## Crystals that contain selenium, calculated density of states near the Fermi level and density of states at the Fermi level

We ran LDA calculations in FLEUR MaX-R8.1 for 8 crystals that contain selenium. The table shows the resulting density of states near the Fermi level and density of states at the Fermi level. The geometries come from an earlier relaxation with PBE+D3(BJ). Note on the mass column: these values come from the formulas, not from the calculations.

| crystal | structure | mean atomic mass (u) | DOS within 0.2 eV of the Fermi level (states/eV per atom) | DOS at the Fermi level (states/eV per atom) |
|---|---|---|---|---|
| PtSe2 | CdI2 type | 118 | 0.25 | 0.272 |
| HfSnSe4 | P2/m | 102 | 0.25 | 0.273 |
| ZrSnSe4 | P2/m | 88 | 0.26 | 0.282 |
| TiSnSe4 | P2/m | 80 | 0.31 | 0.308 |
| SnSeS | P-3m1 | 77 | 0.45 | 0.462 |
| ReWSe2S2 | P-6m2 | 99 | 0.52 | 0.735 |
| ReTeSe | R3m | 131 | 0.77 | 0.812 |
| Re2SeS3 | P3m1 | 91 | 0.77 | 0.848 |

Where the density of states near the Fermi level is higher, the density of states at the Fermi level is usually higher too.